For 8 crystals of space group P-3m1 that contain selenium, the band gap, density and lattice parameter a were calculated with vdW-DF-C09, using SIESTA. The results are given in the following table.

```
crystal,band gap (eV),density (g/cm³),a (Å)
In2Se3,0.000,6.0,3.9817
BiSe,0.000,8.1,4.2493
Ga2Se3,0.000,5.6,3.7461
Pb3Te2Se,0.661,8.2,4.5084
Al2Se3,0.402,4.4,3.6856
Sc2Ge2Se5,0.895,5.0,3.9163
Ga2Ge2Se5,0.000,5.7,3.8337
HfSeS,0.264,7.0,3.6639
```

No clear connection between the band gap and the density is apparent in these data.